In this experiment 10 crystals of space group P-4m2 were calculated with r2SCAN in GPAW 26.7.0, and their minimum direct gaps are set out below. The crystal structures had been relaxed beforehand with LDA. Mean atomic masses were obtained from the formulae rather than computed.

```
crystal  minimum direct gap (eV)  mean atomic mass (u)
GaInSb2                      0.3                 107.0
GaInAs2                      0.5                  83.6
In2AsP                       0.7                  83.9
GaInN2                       0.8                  53.1
Al2SbAs                      1.2                  62.7
GaInP2                       1.6                  61.6
ZrGeO4                       1.7                  38.0
ZrTiO4                       2.9                  33.8
GaAlN2                       3.7                  31.2
ZrHfO4                       5.0                  55.6
```

ZrHfO4 shows the largest minimum direct gap in the table (5.0 eV), GaInSb2 the smallest (0.3 eV). On the whole, the mean atomic mass is lower where the minimum direct gap is larger. An exception is GaInP2: its minimum direct gap is larger than that of GaInN2 (1.6 eV against 0.8 eV), yet its mean atomic mass is higher (61.6 u against 53.1 u). Averaged over the 5 crystals that contain indium, the minimum direct gap is 0.8 eV, against 2.9 eV for the others.